Calculated mean nearest-neighbour distance and surface energy for films with (001) faces

Values of mean nearest-neighbour distance and surface energy for 9 films with (001) faces are given below. They were computed with UPET using PET-OMAD-S.

```
crystal        crystal structure    film  mean nearest-neighbour distance (Å)  surface energy (J/m²)
MoGe(001)                  P2_13   9.9 Å                                 2.51                   1.99
HfTa2Si6(001)               C222  13.3 Å                                 2.57                   2.28
TiRuSi(001)                 Pnma   3.6 Å                                 2.37                   2.33
ScInN2(001)             I4_1/amd   9.1 Å                                 2.21                   1.11
AlAs(001)              rock salt   7.9 Å                                 2.57                   0.57
Ti2NbN3(001)              I4/mmm   6.5 Å                                 2.09                   1.34
In3Ru(001)              P4_2/mnm  10.9 Å                                 2.65                   1.41
HfSnO4(001)               P2_1/c   5.3 Å                                 1.97                   1.38
HfSi(001)                   Pnma  10.5 Å                                 2.55                   2.33
```

Crystals that contain silicon (3 entries) have a mean surface energy of 2.31 J/m², the others one of 1.30 J/m². Across the listed crystals, surface energy and mean nearest-neighbour distance vary without a clear connection.